The following table gathers 15 crystals of three elements, together with their bulk modulus and Poisson's ratio as calculated at the MACE-MPA-0 level in MACE. Unlike the other columns, the mean atomic mass was not calculated but simply follows from the formula of each crystal.

```
crystal	mean atomic mass (u)	bulk modulus (GPa)	Poisson's ratio
LiCuH2 (P4/mmm)	18.13	67.61	0.2536
B4AsP3 (P-43m)	26.39	174.46	0.2581
LuAl3O6 (R3)	35.19	192.29	0.2762
Zn3As2O8 (C2/c)	36.46	34.86	0.2712
ZnNiS4 (P2_1/c)	42.05	77.83	0.2870
Mn2Fe3Ni5 (P2/m)	57.09	152.88	0.2708
CsTi2P2 (I4/mmm)	58.12	32.48	0.2742
Al3GaSe6 (R3)	62.45	66.06	0.3297
FeNi4Pd (P-3m1)	66.17	192.66	0.3201
Ni3Cu2Sn2 (C2/m)	77.23	85.10	0.4021
SrEuGa8 (C2/m)	79.74	43.04	0.2956
Hf5InN6 (C2/m)	90.94	249.70	0.3262
TaNbSi (P3m1)	100.65	149.47	0.4153
Pt4SiGe3 (I4mm)	128.29	159.10	0.3787
LuZrHf2 (P-6m2)	155.79	78.91	0.2791
```

As for the Poisson's ratio, the two ends of the range are marked by TaNbSi with 0.4153 and by LiCuH2 with 0.2536. On the whole, the mean atomic mass rises along with the Poisson's ratio: where the Poisson's ratio is higher, the mean atomic mass is usually higher too. Not every pair follows the trend. Compare Al3GaSe6 and LuZrHf2: the Poisson's ratio is 0.3297 for Al3GaSe6 and 0.2791 for LuZrHf2, while the mean atomic mass is 62.45 u and 155.79 u, so here the mean atomic mass is lower for the crystal whose Poisson's ratio is higher.